Calculated densities of states near the Fermi level of crystals that contain silicon

The following values of densities of states near the Fermi level were calculated for 8 crystals that contain silicon with rev-vdW-DF2, using VASP. Prior to these calculations, the structures were relaxed with r2SCAN. The mean atomic mass is not a calculated result but follows from the formula.

| crystal | structure | DOS within 0.2 eV of the Fermi level (states/eV per atom) | mean atomic mass (u) |
|---|---|---|---|
| HfSi4Ge4C | R3m | 0.514 | 59.34 |
| TaSiC2 | R3m | 0.388 | 58.26 |
| VMoSi4 | C2/m | 0.357 | 43.21 |
| CoNi2PdSi4 | Pm | 0.265 | 49.38 |
| Pt2SiGe | Pmma | 0.185 | 122.72 |
| SiGe5Sn4 | Imm2 | 0.091 | 86.61 |
| Si4GeSn3 | Cmm2 | 0.036 | 67.64 |
| Si4GeC | Imm2 | 0.028 | 32.83 |

The density of states near the Fermi level ranges from 0.028 states/eV per atom for Si4GeC to 0.514 states/eV per atom for HfSi4Ge4C. In these data, the mean atomic mass gives no clear indication of the density of states near the Fermi level. The 5 crystals that contain germanium have a mean density of states near the Fermi level of 0.171 states/eV per atom, the others one of 0.337 states/eV per atom.